### Calculated effective hole mass and minimum direct gap of crystals of space group P3m1

Each row of the table is one of 11 crystals of space group P3m1. The columns give the effective hole mass and minimum direct gap from TASK calculations. VASP was used for all of them. These calculations use structures that were relaxed with r2SCAN.

| crystal | hole mass (mₑ) | minimum direct gap (eV) |
|---|---|---|
| Zn3Cd3Se2S4 | 0.504 | 2.7 |
| Si5Sn | 0.188 | 1.1 |
| AlIn5As3P3 | 0.207 | 1.4 |
| AlIn2AsP2 | 0.263 | 2.2 |
| CaTiN2 | 0.708 | 2.7 |
| Zn3Hg3Se2S4 | 0.391 | 1.3 |
| MgCd2Se2S | 0.607 | 2.1 |
| TiZnN2 | 0.420 | 1.9 |
| AlGa2InSb4 | 0.122 | 0.6 |
| Zn3HgS4 | 0.620 | 2.1 |
| AlGa5As2P4 | 0.248 | 1.8 |

Crystals with a larger minimum direct gap mostly have a larger effective hole mass as well. This is a tendency, not a strict rule. Zn3Cd3Se2S4 and Zn3HgS4 do not fit the tendency. Zn3Cd3Se2S4 has a larger minimum direct gap (2.7 eV, against 2.1 eV for Zn3HgS4). Its effective hole mass is smaller all the same (0.504 mₑ, against 0.620 mₑ). We see the same break with AlIn2AsP2 and TiZnN2. For AlIn2AsP2, the minimum direct gap is 2.2 eV. For TiZnN2, it is 1.9 eV. So AlIn2AsP2 has the larger minimum direct gap of the two. Still, its effective hole mass is smaller: 0.263 mₑ for AlIn2AsP2 and 0.420 mₑ for TiZnN2.